**Calculated maximum atomic spin moment and maximum gap near the Fermi level of point defects in crystals that contain cadmium**

Listed are 6 point defects in crystals that contain cadmium with their maximum atomic spin moment and maximum gap near the Fermi level, as calculated with SCAN in VASP 6.6.1. Structural relaxation preceded the calculations and was done with PBEsol.

```
crystal,crystal structure,defect,max. spin moment of an atom (μB),max. gap near the Fermi level (eV)
CdCO3,R-3c,25% B,0.222,2.9
CsCdBr3,P6_3/mmc,"Sb-doped, cell of 30 atoms",0.316,3.3
Be3CdSe3S,R3m,"Cd vacancy, cell of 31 atoms",0.313,2.6
MgCdS2,R3m,"As-doped, cell of 28 atoms",0.290,1.5
MgZnCd2Se4,Cm,"Bi-doped, cell of 32 atoms",0.256,1.3
Mg2ZnCdO4,Pm,"Mg vacancy (site 2 of 2), +0.8% biaxial strain in the (001) plane, cell of 31 atoms",0.377,1.9
```

The maximum gap near the Fermi level ranges from 1.3 eV for Bi-doped MgZnCd2Se4 to 3.3 eV for Sb-doped CsCdBr3. The table shows no clear relation between maximum gap near the Fermi level and maximum atomic spin moment. Crystals that contain magnesium, 3 in number, average a maximum gap near the Fermi level of 1.6 eV, the others 2.9 eV.